Calculations with PBE+D3(BJ) in VASP 6.6.1 gave the mean nearest-neighbour distance, refractive index, formation energy and minimum direct gap of 10 crystals that contain mercury, which are listed in the table.

\begin{tabular}{lrrrrr}
\hline
crystal & structure & mean nearest-neighbour distance (Å) & long-wavelength refractive index & formation energy (eV/atom) & minimum direct gap (eV) \\
\hline
MgHgBr4 & P-4m2 & 2.5904 & 1.95 & -1.1178 & 2.00 \\
CdHgCl4 & C2/m & 2.6656 & 1.96 & -0.9225 & 2.55 \\
MgHgI4 & P-4m2 & 2.7886 & 2.17 & -0.9153 & 1.75 \\
CdHgCl4 & P-4m2 & 2.5369 & 2.04 & -0.8749 & 1.89 \\
CdHgBr4 & C2/m & 2.8084 & 2.16 & -0.8458 & 2.03 \\
CdHgBr4 & P-4m2 & 2.6490 & 2.08 & -0.8127 & 1.70 \\
CdHgI2Br2 & Pmm2 & 2.7199 & 2.22 & -0.7512 & 1.42 \\
CdHgI4 & P-4m2 & 2.8264 & 2.31 & -0.6989 & 1.45 \\
HgO & Pnma & 2.0659 & 2.48 & -0.3328 & 1.48 \\
HgO & P3\_221 & 2.0715 & 2.48 & -0.3316 & 1.29 \\
\hline
\end{tabular}

Crystals with a higher refractive index mostly had a higher formation energy as well. MgHgI4 and CdHgBr4 (P-4m2) went against this tendency. MgHgI4 had the higher refractive index (2.17 against 2.08), yet its formation energy (-0.9153 eV/atom) was lower than that of CdHgBr4 (P-4m2) (-0.8127 eV/atom). The series CdHgCl4 (P-4m2) 2.04, CdHgBr4 (P-4m2) 2.08, CdHgI4 2.31 differed in one element only, taken down a group, and the refractive index grew at each step.